## Crystals that contain gallium: minimum direct gaps

Below are minimum direct gaps of 13 crystals that contain gallium. We calculated them with VASP at the r2SCAN+D4 level. We did not relax the structures again here. They had already been relaxed with PBE+D3(BJ). The mean atomic mass is not a calculated result. It follows from the formula.

\begin{tabular}{lrr}
\hline
crystal & mean atomic mass (u) & minimum direct gap (eV) \\
\hline
GaSe (R3m) & 74.3 & 1.24 \\
Al2Ga2Se3S (P3m1) & 57.8 & 2.07 \\
GaTe (R3m) & 98.7 & 0.88 \\
Ga2SeS (P3m1) & 62.6 & 1.57 \\
GaIn3S4 (P3m1) & 67.8 & 1.26 \\
GaIn3Se4 (Pm) & 91.3 & 0.73 \\
Ga4TeSe3 (P3m1) & 80.4 & 0.93 \\
GaIn3Te2Se2 (P3m1) & 103.4 & 0.19 \\
GaInTeSe (P-6m2) & 97.8 & 0.67 \\
GaInTe2 (R3m) & 109.9 & 0.46 \\
Ga3InTeSe3 (P3m1) & 86.1 & 0.76 \\
GaInS2 (P-3m1) & 62.2 & 1.44 \\
GaInSe2 (P-6m2) & 85.6 & 0.83 \\
\hline
\end{tabular}

In this table, the minimum direct gap tends to drop as the mean atomic mass rises. The tendency does not hold for GaTe compared with GaIn3Se4. GaTe has the higher mean atomic mass, 98.7 u against 91.3 u. Its minimum direct gap of 0.88 eV is still larger than the 0.73 eV of GaIn3Se4. 4 crystals in the table contain sulfur. Their mean minimum direct gap is 1.58 eV, compared with 0.74 eV for the remaining ones. The largest minimum direct gap in the table belongs to Al2Ga2Se3S, at 2.07 eV. The smallest belongs to GaIn3Te2Se2, at 0.19 eV.